Point defects in crystals that contain germanium: substitution energy and distance to the site's neighbours

The substitution energy and distance to the site's neighbours of 11 point defects in crystals that contain germanium were obtained from rVV10 calculations run in the unnamed plane-wave code, and the results are tabulated here.

```
crystal      crystal structure                                                                defect  substitution energy (eV)  mean distance to neighbours (Å)
ScGe2SbTe5                P3m1                                            Al-doped, cell of 36 atoms                      0.02                             2.98
Y2Ge2Te5                 P-3m1                                            Al-doped, cell of 36 atoms                      0.09                             3.01
GeBi2Sb2Te7               P3m1                                            Sn-doped, cell of 36 atoms                     -0.10                             3.19
Ge2As2Te5                P-3m1                                            Sn-doped, cell of 36 atoms                     -0.31                             3.13
GeAs2Te4                  R-3m                                             I-doped, cell of 28 atoms                     -0.36                             3.20
GeSb2Te3S                  R3m                                            Au-doped, cell of 28 atoms                      0.73                             2.70
MgGe2Br6                 P-3m1                                            In-doped, cell of 36 atoms                      0.08                             2.94
GeSb2Te3Se                 R3m  As-doped, −1.5% biaxial strain in the (0001) plane, cell of 28 atoms                      0.43                             2.83
GeS2                  P4_2/nmc                                            Si-doped, cell of 24 atoms                     -0.87                             2.18
GeBiTe3                  P-31m                                            Se-doped, cell of 30 atoms                     -0.25                             2.44
PdGeS3                    C2/m                                            Si-doped, cell of 30 atoms                     -0.88                             2.17
```

In this set of crystals, the substitution energy gave no clear indication of the distance to the site's neighbours. Averaged over the 3 crystals that contain sulfur, the distance to the site's neighbours was 2.35 Å. For the rest it was 2.96 Å.